Calculated density and volume per atom of crystals that contain sulfur

We calculated the density and volume per atom of 11 crystals that contain sulfur with PBEsol, using VASP 6.6.1, and collect the results here. Only the mean atomic mass is not a calculated result. It is obtained from the chemical formula.

| crystal | mean atomic mass (u) | density (g/cm³) | volume per atom (Å³) |
|---|---|---|---|
| Pb2SeS (Pmmn) | 131.36 | 8.056 | 27.076 |
| Sn2Pb3Te3SeS (C2) | 135.29 | 7.491 | 29.989 |
| CdPbS2 (Pmmn) | 95.93 | 7.006 | 22.739 |
| LuPb2AsS6 (P4/mmm) | 85.67 | 5.959 | 23.872 |
| Y4Bi2S3 (P-6m2) | 96.64 | 5.895 | 27.221 |
| TiSn3Se4S4 (C2/m) | 70.68 | 4.948 | 23.717 |
| Mg3Zn3Se5S (Cm) | 58.00 | 4.073 | 23.646 |
| BaFe2S4 (P6_322) | 53.89 | 3.694 | 24.224 |
| ZnBe3SO3 (Pm) | 21.56 | 3.603 | 9.936 |
| Mg6TeSeS4 (P3m1) | 40.05 | 2.693 | 24.699 |
| Na8SO3 (Pm-3m) | 22.00 | 2.247 | 16.256 |

- As a rule, the density is higher where the mean atomic mass is higher, with some exceptions.
- Compare Sn2Pb3Te3SeS and Pb2SeS. The mean atomic mass is higher for Sn2Pb3Te3SeS (135.29 u against 131.36 u), but the density of Sn2Pb3Te3SeS is lower (7.491 g/cm³ against 8.056 g/cm³), contrary to the trend.
- The atoms of Sn2Pb3Te3SeS are heavier, yet it is the less dense of the two. The reason is that they take up more room: 29.989 Å³ per atom against 27.076 Å³ for Pb2SeS.
- Of all the crystals listed, Pb2SeS has the highest density (8.056 g/cm³) and Na8SO3 the lowest (2.247 g/cm³).